### Maximum shift of a host atom, outward shift of the neighbours and defect formation energy across point defects in crystals that contain aluminium

For this table we took 6 point defects in crystals that contain aluminium and ran SevenNet-l3i5 calculations in SevenNet 0.13.0 to get their maximum shift of a host atom, outward shift of the neighbours and defect formation energy.

\begin{tabular}{lrrrrr}
\hline
crystal & crystal structure & defect & max. shift of a host atom (Å) & mean outward shift of neighbours (Å) & defect formation energy (eV) \\
\hline
AlGa2Sb2As & Cm & As-on-Sb antisite (site 1 of 4), cell of 36 atoms & 0.1 & -0.1 & -0.393 \\
Ta2Al5Ag & P4/mmm & Ta-on-Al antisite (next to 8 Al and 4 Ta), cell of 32 atoms & 0.1 & 0.0 & 0.101 \\
Al2GaN3 & P3m1 & Ga-on-Al antisite (site 1 of 2), cell of 24 atoms & 0.1 & 0.1 & 1.841 \\
Al2S3 & R-3c & S-on-Al antisite, cell of 30 atoms & 0.3 & 0.1 & 2.130 \\
Al2GaInO6 & Cm & O vacancy (next to 2 Ga and 1 In), cell of 29 atoms & 0.5 & -0.1 & 2.839 \\
GaAlN2 & Cm & Ga vacancy (site 1 of 3), cell of 23 atoms & 0.2 & 0.2 & 7.208 \\
\hline
\end{tabular}

The Ga vacancy in GaAlN2 stood out with the highest defect formation energy of the set, 7.208 eV, and the As-on-Sb antisite in AlGa2Sb2As with the lowest defect formation energy, -0.393 eV. As a tendency rather than a strict rule, the crystals with the larger maximum shifts of a host atom also had the higher defect formation energies. An exception we marked was the S-on-Al antisite in Al2S3. Its maximum shift of a host atom of 0.3 Å was larger than the 0.2 Å of the Ga vacancy in GaAlN2, but its defect formation energy of 2.130 eV came out lower than the 7.208 eV of the Ga vacancy in GaAlN2. The defects were neutral, and their energies were for atoms exchanged with the pure elements.